Each row gives distance to the site's neighbours, maximum gap near the Fermi level and change in volume per atom for one of 12 point defects in crystals that contain aluminium. The numbers were calculated with r2SCAN, using VASP 6.6.1.

```
crystal	crystal structure	defect	mean distance to neighbours (Å)	max. gap near the Fermi level (eV)	change in volume (%)
AlSb	wurtzite	Pb-doped, cell of 36 atoms	2.95	0.3	1.893
AlIn2Sb3	I-4m2	Te-doped, cell of 30 atoms	2.94	0.5	1.642
Al2In3As5	Imm2	Sn-doped, cell of 30 atoms	2.68	0.6	1.038
AlIn5As4P2	Pmm2	Sn-doped, cell of 24 atoms	2.66	0.3	1.267
Al3GaP4	Pmn2_1	16.7% Sn	2.59	1.3	3.339
Al5B2P7	Imm2	In-doped, cell of 28 atoms	2.49	1.1	1.555
AlGa3Sb2As2	Pmm2	25% Ge	2.47	0.3	0.177
ScAlInN3	P3m1	8.33% O	2.29	2.2	-0.016
ScAl3O6	R3	Lu-doped, cell of 40 atoms	2.20	5.6	0.891
Ga3AlN4	P-43m	Mg-doped, cell of 32 atoms	2.04	2.7	1.335
ScAlO3	R3c	Ga-doped, cell of 40 atoms	1.99	5.2	1.284
AlIn2N3	Cm	16.7% Si	1.82	0.9	-0.103
```

The 3 crystals that contain scandium have a mean maximum gap near the Fermi level of 4.3 eV. The others average 0.9 eV. In this table, the distance to the site's neighbours tends to drop as the maximum gap near the Fermi level rises. Compare Sn-doped Al2In3As5 (maximum gap near the Fermi level 0.6 eV, distance to the site's neighbours 2.68 Å) with AlGa3Sb2As2 with 25% Ge (maximum gap near the Fermi level 0.3 eV, distance to the site's neighbours 2.47 Å). Here the crystal with the larger maximum gap near the Fermi level has the larger distance to the site's neighbours.